Results for crystals that contain indium: density and mean nearest-neighbour distance

Calculations with PET-OMAD-S in UPET give the density and mean nearest-neighbour distance of 15 crystals that contain indium, collected in the table. The column of mean atomic mass is derived from the formula alone.

```
crystal            density (g/cm³)  mean atomic mass (u)  mean nearest-neighbour distance (Å)
Ga5In3Sb8 (Pm)                5.62                104.20                                 2.68
Al3In3Sb5As (Pm)              5.03                 92.43                                 2.65
AlIn3Sb2As2 (Cm)              5.30                 95.60                                 2.63
GaIn4Sb3AsP (Cm)              5.54                100.02                                 2.59
AlInSbAs3 (Imm2)              4.82                 81.39                                 2.58
AlIn3As3P (P3m1)              4.98                 78.40                                 2.54
Ga3InBiSb2P (Cm)              5.92                100.93                                 2.54
ZnAlInSe4 (I-4)               5.00                 74.72                                 2.45
Al2InAsP2 (P3m1)              3.71                 50.94                                 2.43
GaInP2 (Pmn2_1)               4.52                 61.62                                 2.40
YAl2InN4 (P2/m)               6.03                 39.21                                 2.14
Y3Ga2InN6 (P3m1)              5.47                 50.42                                 2.09
Y2GaInO6 (P-6m2)              5.77                 45.83                                 2.06
In6TeO12 (R-3)                7.05                 53.08                                 2.05
Al3GaIn2N6 (P31m)             5.26                 38.70                                 1.94
```

The largest mean nearest-neighbour distance belongs to Ga5In3Sb8 (2.68 Å), the smallest to Al3GaIn2N6 (1.94 Å). A larger mean nearest-neighbour distance mostly goes with a higher mean atomic mass. Al3In3Sb5As departs from this trend: its mean nearest-neighbour distance of 2.65 Å exceeds the 2.54 Å of Ga3InBiSb2P, yet its mean atomic mass of 92.43 u is lower than the 100.93 u of Ga3InBiSb2P.